Computed band gaps of selected crystals of space group P2_1/c

We calculated the band gaps of 9 crystals of space group P2_1/c with HSE06@PBE, using GPAW. The table shows the results. The calculations used crystal structures that had been relaxed beforehand with LDA. The mean atomic mass was not calculated with the method above. It follows from the chemical formula.

```
crystal    band gap (eV)  mean atomic mass (u)
ZrHfO4              5.76                 55.62
SiSe2O6             5.83                 31.34
SiTe2O6             4.96                 42.14
SiS2O6              7.00                 20.91
Ba3Sn2As4           1.19                105.46
TaNO                3.30                 70.32
PbSnS2              1.39                 97.51
HfO2                5.93                 70.16
ZrO2                5.63                 41.07
```

The largest band gap belongs to SiS2O6, at 7.00 eV, while Ba3Sn2As4 has the smallest, at 1.19 eV. As a tendency, the mean atomic mass decreases as the band gap increases, so crystals with a larger band gap mostly show a lower mean atomic mass. The tendency does not hold for HfO2 and ZrO2. Although the band gap of HfO2 is larger (5.93 eV against 5.63 eV), its mean atomic mass is higher (70.16 u against 41.07 u). The band gap is almost equal for SiSe2O6 and HfO2, at 5.83 eV and 5.93 eV, while the mean atomic mass differs clearly, at 31.34 u and 70.16 u.